Calculated with MACE-MPA-0+D3(BJ) in MACE: density, maximum zone-centre phonon frequency without LO shift and minimum optical phonon frequency of 18 crystals of space group F-43m. Unlike the other columns, the mean atomic mass needs no calculation. The formula fixes it.

```
crystal     mean atomic mass (u)  density (g/cm³)  max. phonon at Γ, no LO shift (cm⁻¹)  min. optical phonon at Γ (cm⁻¹)
ZrMnIrGe                   102.8            11.11                                214.90                           135.36
KHfTiBiO6                   57.0             7.41                                846.88                          -233.52
NaHfTiBiO6                  55.4             7.30                                879.67                          -246.99
LiHfTiBiO6                  53.8             7.12                                890.71                          -255.51
ZnIn4CdO8                   54.6             6.68                                612.92                            74.23
CaTaBiO6                    58.4             6.52                                872.90                          -204.40
BaCaHfTiO6                  50.0             6.32                                826.72                          -163.17
ZnGa4CdO8                   41.8             6.23                                718.74                           118.99
BaMgHfTiO6                  48.4             6.22                                844.05                          -253.35
CaTaSbO6                    48.8             5.97                                925.21                          -180.47
CaTaNbO6                    45.5             5.46                                963.21                          -179.36
CaTaVO6                     40.9             5.34                                929.40                          -149.05
BaLiTiNbO6                  38.1             4.98                                842.75                          -239.14
ZnAl4CdO8                   29.6             4.87                                809.47                           156.27
Al5AgSe8                    62.5             4.85                                363.23                            64.31
SrMgFeH6                    19.3             3.60                               1870.70                           161.62
TiSiO4                      23.3             1.87                               1019.15                           -76.35
CaSO4                       22.7             1.48                               1062.34                           -66.11
```

Sorting by mean atomic mass brings out a trend. A higher mean atomic mass generally means a higher density. The tendency does not always hold. For Al5AgSe8, the mean atomic mass is higher than for ZnGa4CdO8 (62.5 u against 41.8 u), and still its density is lower (4.85 g/cm³ against 6.23 g/cm³). The heavier atoms of Al5AgSe8 would raise its density, but they take up more room: 21.387 Å³ per atom, versus 11.140 Å³ for ZnGa4CdO8. Since density is mean atomic mass over volume per atom, this is what makes Al5AgSe8 the less dense crystal. Down the group the density climbs without a break: LiHfTiBiO6 7.12 g/cm³, NaHfTiBiO6 7.30 g/cm³, KHfTiBiO6 7.41 g/cm³. 11.11 g/cm³ for ZrMnIrGe is the highest density listed. The lowest is 1.48 g/cm³, for CaSO4. Phonon frequencies below zero in the table are imaginary ones. Their presence means that this form of the structure is not stable.